**Work function, density of states near the Fermi level and net spin moment per atom across films that contain cobalt**

Using GPAW 26.7.0 and LDA, the work function, density of states near the Fermi level and net spin moment per atom were calculated for 15 films that contain cobalt, as listed in the table below. Each crystal structure had first been relaxed with PBE, and these calculations build on that.

```
crystal        crystal structure                     film  work function (eV)  DOS within 0.2 eV of the Fermi level (states/eV per atom)  net moment per atom (μB)
ZrCoH3(100)                 Cmcm                    3.5 Å               3.967                                                       0.46                      0.22
FeCo(110)              CsCl type                    4.0 Å               3.973                                                       0.69                      2.27
MgCoCu(0001)                   –  13 Å, Mg at the surface               4.383                                                       0.85                      0.41
HfGa2Co3(110)                  –  12 Å, Hf at the surface               4.383                                                       0.64                      0.00
Fe3CoB2(110)                Fmm2                    7.2 Å               4.412                                                       0.85                      1.12
CaCo2As2(100)             I4/mmm                    8.0 Å               4.477                                                       0.67                      0.00
CoAg(11-20)                    –   8 Å, Ag at the surface               4.524                                                       1.26                      0.87
FeCo2Si(110)             Heusler                    4.0 Å               4.558                                                       0.84                      1.23
CoCu2(0001)                    –  13 Å, Cu at the surface               4.794                                                       0.96                      0.52
AlFeCo2(110)                   –   8 Å, Al at the surface               4.895                                                       0.74                      1.23
CoCuAu(0001)                   –  13 Å, Au at the surface               4.971                                                       0.99                      0.55
CoCuAg(0001)                   –  13 Å, Ag at the surface               5.303                                                       0.91                      0.54
FeCo2(0001)                    –  12 Å, Co at the surface               5.306                                                       1.38                      1.91
CoPd(111)                      –   8 Å, Pd at the surface               5.466                                                       0.94                      0.94
FeCo2Pt(110)                   –   8 Å, Pt at the surface               5.668                                                       1.18                      1.63
```

As a rule, the density of states near the Fermi level and the work function go up together here, though not in every case. It does not hold for CoAg(11-20) and CoCuAg(0001). Here the crystal with the higher density of states near the Fermi level, CoAg(11-20) (1.26 states/eV per atom against 0.91 states/eV per atom), is also the one whose work function is smaller (4.524 eV against 5.303 eV). The density of states near the Fermi level ranges from 0.46 states/eV per atom for ZrCoH3(100) up to 1.38 states/eV per atom for FeCo2(0001).